### Volume per atom and density of elemental crystals

The table below covers 7 elemental crystals and gives the volume per atom and density of each. RPBE calculations in VASP supply every value.

| crystal | structure | volume per atom (Å³) | density (g/cm³) |
|---|---|---|---|
| Be | bcc | 8.0 | 1.87 |
| Mn | P6/mmm | 11.0 | 8.29 |
| Fe | P6/mmm | 11.4 | 8.13 |
| Rh | P6_3/mmc | 14.4 | 11.90 |
| Mo | Pm-3m | 18.0 | 8.87 |
| Ti | diamond | 24.7 | 3.21 |
| Na | P6/mmm | 39.7 | 0.96 |

Knowing the density of a crystal here tells little about its volume per atom. Mean atomic mass (u) divided by volume per atom (Å³) gives density in u/Å³, and the factor 1.6605 turns this into g/cm³. Rh has the highest density in the table, at 11.90 g/cm³, and Na has the lowest, at 0.96 g/cm³.